For 9 crystals of space group C2/m that contain oxygen, the table gives the band gap and effective electron mass obtained from r2SCAN calculations in the unnamed code.

```
crystal    band gap (eV)  electron mass (mₑ)
ThZr2O6            5.019                 1.7
Y2ScAlO6           4.843                 1.0
La2ScInO6          4.738                 1.4
La2ScGaO6          4.553                 1.0
Lu2ScAlO6          4.535                 0.6
La2ScAlO6          4.481                 0.9
Pb2SO5             3.609                 0.6
ScAlGa2O6          2.498                 0.4
ScAlIn2O6          2.205                 0.3
```

Crystals with a larger band gap mostly have a larger effective electron mass as well. An exception is Y2ScAlO6 against La2ScInO6: Y2ScAlO6 has the larger band gap of the two (4.843 eV against 4.738 eV), yet its effective electron mass of 1.0 mₑ is smaller than that of La2ScInO6 (1.4 mₑ). Of all entries, ThZr2O6 shows the largest effective electron mass and ScAlIn2O6 the smallest, with 1.7 mₑ and 0.3 mₑ respectively. The 5 crystals that contain aluminium have a mean effective electron mass of 0.6 mₑ, the others one of 1.2 mₑ.